Using the unnamed code at the LDA level, we obtain the densities of 8 crystals of space group P-1, listed in the table. The formula fixes the mean atomic mass, so this column is not a calculated result.

| crystal | mean atomic mass (u) | density (g/cm³) |
|---|---|---|
| C | 12.01 | 2.3 |
| N | 14.01 | 1.2 |
| Mg3Si4H2O12 | 18.06 | 2.9 |
| SiO2 | 20.03 | 2.5 |
| AlCu | 45.26 | 5.7 |
| Ti | 47.87 | 5.0 |
| Ge | 72.63 | 6.6 |
| Re | 186.21 | 21.6 |

Among the crystals, Re reaches the highest density with 21.6 g/cm³, while N shows the lowest density with 1.2 g/cm³. In most cases a higher density comes with a higher mean atomic mass.

A comparison of C and N runs against this tendency. C has the higher density of the two (2.3 g/cm³ against 1.2 g/cm³), while its mean atomic mass (12.01 u) is lower than that of N (14.01 u). We find N less dense than C despite its heavier atoms. This follows from the volume per atom: 19.32 Å³ for N and 8.70 Å³ for C. Because density divides the mean atomic mass by this volume, the extra room decides the outcome.